# A comparison of lattice parameter a and elastic constant C13 in crystals of space group P4mm that contain rhodium

The table gives calculated values of the lattice parameter a and elastic constant C13 for 10 crystals of space group P4mm that contain rhodium. The calculations were done in UPET with PET-OMat-S.

| crystal | a (Å) | C13 (GPa) |
|---|---|---|
| AlRhRuW | 2.89 | 187 |
| Al3CoNiRh | 2.93 | 141 |
| Al3NiPtRh | 2.95 | 164 |
| Al3NiCuRh | 2.96 | 125 |
| Al3NiRhRu | 3.00 | 114 |
| TiTaRhRu | 3.00 | 167 |
| Ti2Al3RhRu4 | 3.05 | 121 |
| Al3AgPtRh | 3.06 | 119 |
| Ti3Al3RhRu5 | 3.06 | 120 |
| Mn3Rh3Sn2 | 4.05 | 88 |

When the crystals are compared, those with a higher elastic constant C13 usually show a smaller lattice parameter a, though there may be exceptions. TiTaRhRu departs from this tendency: its elastic constant C13 is higher than that of Al3CoNiRh (167 GPa against 141 GPa), yet its lattice parameter a is larger (3.00 Å against 2.93 Å). The largest lattice parameter a is found for Mn3Rh3Sn2 and the smallest for AlRhRuW, with values of 4.05 Å and 2.89 Å.